### Crystals that contain selenium: band gap and formation energy

Below are optB88-vdW results for 19 crystals that contain selenium. The calculations were run in VASP and give the band gap and formation energy of each crystal.

| crystal | band gap (eV) | formation energy (eV/atom) |
|---|---|---|
| AlSiSe (R-3m) | 1.249 | -0.565 |
| Sb2Se3 (R-3m) | 0.000 | -0.276 |
| Se2C (rutile) | 2.044 | 0.702 |
| GeSnSeS3 (Pm) | 0.371 | -0.377 |
| AlWSe2S2 (Cmmm) | 0.000 | -0.575 |
| GeSnSe4 (P2/m) | 0.000 | -0.225 |
| AlAgSeS (I2_12_12_1) | 1.462 | -0.793 |
| TaInSe4 (P-6m2) | 0.000 | -0.415 |
| ZnTlAsSe (R3m) | 0.000 | -0.196 |
| GeBi3SbSe7 (P3m1) | 0.238 | -0.356 |
| CoNiSe3 (R-3) | 0.000 | -0.289 |
| MgCu2SiSe2S2 (Fmm2) | 1.088 | -0.702 |
| Pb3SeS2 (P-3m1) | 0.455 | -0.691 |
| BiSeS (C2/m) | 0.650 | -0.376 |
| Zn4TeSe3 (P-43m) | 0.863 | -0.634 |
| HfSe2 (P6_3/mmc) | 0.000 | -1.200 |
| GeSeS (P3m1) | 0.000 | -0.218 |
| CdPb2SeS2 (P-3m1) | 0.689 | -0.638 |
| Se2C (Cmce) | 1.743 | 0.677 |

The data give no sign of a systematic connection between band gap and formation energy.